Given: the net spin moments per atom of 14 crystals that contain manganese, as calculated with PBE in SIESTA. A separate method, PBEsol, was used to relax the structures first. The mean atomic mass follows directly from the formula and is not a calculated value.

| crystal | structure | net moment per atom (μB) | mean atomic mass (u) |
|---|---|---|---|
| NaMnF3 | cubic perovskite | 0.0 | 27 |
| BaMnWSnO6 | F-43m | 0.5 | 59 |
| MnGe3TeSe3 | P4/mmm | 0.6 | 80 |
| MnMo | Cmmm | 0.7 | 75 |
| NbMnC | I-4m2 | 0.7 | 53 |
| MnFe2Si | Heusler | 0.8 | 49 |
| MnCrNi2As2 | Pmm2 | 0.8 | 62 |
| LaMn2Ge2 | I4/mmm | 0.8 | 79 |
| MnWO4 | P2/c | 0.8 | 50 |
| Mn3NiN | P4/mmm | 0.9 | 48 |
| MnCoAs | P4/nmm | 1.1 | 63 |
| Mn3Sn | P6_3/mmc | 1.3 | 71 |
| Mn2FeTe3 | R-3c | 1.4 | 91 |
| MnNi | CsCl type | 2.2 | 57 |

- The net spin moment per atom ranges from 0.0 μB for NaMnF3 to 2.2 μB for MnNi.
- The mean atomic mass gives no clear guide to the net spin moment per atom here.
- Split the table: 3 crystals contain nickel, with a mean net spin moment per atom of 1.3 μB. The others average 0.8 μB.

Calculations of this kind do not show whether all of these crystals can be made, and some exist only on paper.